Computed density, transverse speed of sound and bulk modulus of selected crystals of space group C2

The 14 crystals of space group C2 in the following table were each treated with PET-OMat-S in UPET 0.3.1, and the table shows the calculated density, transverse speed of sound and bulk modulus.

| crystal | density (g/cm³) | transverse speed of sound (km/s) | bulk modulus (GPa) |
|---|---|---|---|
| Nb2ZnCdO7 | 4.73 | 2.065 | 77 |
| ZnHg2Te3 | 7.40 | 1.173 | 16 |
| HfV2O6 | 3.43 | 1.557 | 9 |
| Co4SiGe7 | 7.43 | 2.830 | 130 |
| Si3Ge3N8 | 4.60 | 5.260 | 216 |
| ZrTi2VSi6Ge2 | 5.11 | 4.344 | 134 |
| NiPd5C2 | 9.93 | 2.183 | 153 |
| Al2Ga2P3Cl3 | 3.14 | 2.929 | 54 |
| VCo3NiMo | 9.00 | 3.067 | 210 |
| Co4Ag | 9.16 | 2.176 | 149 |
| Al2GaIn5Te8 | 5.48 | 1.476 | 19 |
| YSc2In3N6 | 6.55 | 3.805 | 164 |
| Cd2Cu3AgI8 | 5.12 | 1.214 | 15 |
| Ta2Nb3N5 | 10.68 | 4.547 | 330 |

- Si3Ge3N8 has the highest transverse speed of sound in the table, at 5.260 km/s, whereas the lowest transverse speed of sound belongs to ZnHg2Te3, at 1.173 km/s.
- On the whole, the transverse speed of sound is higher where the bulk modulus is higher.
- Co4Ag and Al2Ga2P3Cl3 go against this tendency. The bulk modulus is higher for Co4Ag (149 GPa) than for Al2Ga2P3Cl3 (54 GPa), whereas the transverse speed of sound of Co4Ag, 2.176 km/s, is lower than that of Al2Ga2P3Cl3, 2.929 km/s.
- For the 3 crystals that contain nitrogen, the mean transverse speed of sound comes to 4.537 km/s. For all other crystals it is 2.274 km/s.